**Calculated mean nearest-neighbour distance and surface energy for films with (110) faces**

For 8 films with (110) faces, mean nearest-neighbour distance and surface energy were computed at the LDA level with Quantum ESPRESSO, as listed below.

```
crystal        crystal structure   film  mean nearest-neighbour distance (Å)  surface energy (J/m²)
SrMgScCd(110)               P4mm  7.8 Å                                3.007                   0.82
HfN(110)               rock salt  9.5 Å                                2.167                   3.20
NbP(110)                  I4_1md  5.8 Å                                2.441                   2.63
TaW3(110)                  Fm-3m  4.5 Å                                2.596                   3.43
MoB(110)                I4_1/amd  5.5 Å                                2.024                   3.32
CuPt(110)                   P4mm  3.9 Å                                2.476                   2.39
LaSe(110)              rock salt  8.5 Å                                2.927                   1.11
Ag(110)                      fcc  8.5 Å                                2.768                   1.38
```

SrMgScCd(110) has the largest mean nearest-neighbour distance in the table, 3.007 Å, and MoB(110) the smallest, 2.024 Å. Crystals with a higher surface energy mostly have a smaller mean nearest-neighbour distance. The trend breaks for TaW3(110) and HfN(110). Although the surface energy of TaW3(110) is higher, at 3.43 J/m² against 3.20 J/m², its mean nearest-neighbour distance of 2.596 Å is larger than the 2.167 Å of HfN(110).